Results for crystals of space group Cm: formation energies

This table holds calculated formation energies for 10 crystals of space group Cm, obtained with r2SCAN in GPAW. The mean atomic mass was derived from the formula rather than computed.

| crystal | mean atomic mass (u) | formation energy (eV/atom) |
|---|---|---|
| Ga3SbAs2 | 80.1 | −0.365 |
| GeSn2C | 80.5 | 0.542 |
| Cd2Hg3Te4Se | 141.6 | −0.378 |
| Ta4NbMoC6 | 82.1 | −0.599 |
| Al2AsN | 35.7 | −0.707 |
| Zn2BeHg3S6 | 77.8 | −0.585 |
| Al2GaCd3As3Se3 | 76.9 | −0.642 |
| Be5HgTe6 | 84.3 | −0.404 |
| Ga3In4Sb4As3 | 98.6 | −0.296 |
| Mg2TeS | 52.1 | −1.307 |

As a tendency, crystals with a higher formation energy also showed a higher mean atomic mass. A counterexample was GeSn2C compared with Cd2Hg3Te4Se. Its formation energy of 0.542 eV/atom exceeded the −0.378 eV/atom of Cd2Hg3Te4Se, but its mean atomic mass of 80.5 u was lower than the 141.6 u of Cd2Hg3Te4Se. A further exception appeared when Ga3SbAs2 was compared with Ta4NbMoC6. Despite the higher formation energy of Ga3SbAs2 (−0.365 eV/atom, against −0.599 eV/atom for Ta4NbMoC6), the mean atomic mass of Ga3SbAs2 came out lower: 80.1 u for Ga3SbAs2 and 82.1 u for Ta4NbMoC6. Of all entries, the formation energy was highest for GeSn2C (0.542 eV/atom) and lowest for Mg2TeS (−1.307 eV/atom).